The values in this table were calculated, not taken from elsewhere: elastic constant C13, density and longitudinal speed of sound for 11 crystals of space group I-4m2 that contain arsenic, from PET-OMat-S runs in UPET 0.3.1.

| crystal | C13 (GPa) | density (g/cm³) | longitudinal speed of sound (km/s) |
|---|---|---|---|
| Ga3SbAs2 | 38 | 5.150 | 4.3 |
| In2AgAsSe2 | 37 | 5.398 | 3.5 |
| Ga2InSbAs2 | 36 | 5.237 | 4.1 |
| Al2GaAsN2 | 91 | 4.340 | 6.6 |
| Al2AgAsSe2 | 45 | 4.411 | 4.4 |
| AlGa2AsP2 | 51 | 3.853 | 5.8 |
| In5As4N | 44 | 5.594 | 4.1 |
| Al2InAs2N | 64 | 4.679 | 5.2 |
| Ga2BAsP2 | 60 | 4.345 | 6.1 |
| Al2BAsP2 | 66 | 3.041 | 7.3 |
| Al2CuAsSe2 | 51 | 4.287 | 5.0 |

Crystals with a higher longitudinal speed of sound mostly had a higher elastic constant C13 as well. One exception was Ga3SbAs2: its longitudinal speed of sound was higher than that of In5As4N (4.3 km/s against 4.1 km/s), yet its elastic constant C13 was lower (38 GPa against 44 GPa). Taking only the 6 crystals that contain aluminium, I got a mean elastic constant C13 of 61 GPa. The others gave a mean of 43 GPa. The lowest elastic constant C13 belonged to Ga2InSbAs2 (36 GPa) and the highest elastic constant C13 to Al2GaAsN2 (91 GPa). Calculations of this kind did not show whether all of these crystals can be made, and some of them exist only on paper.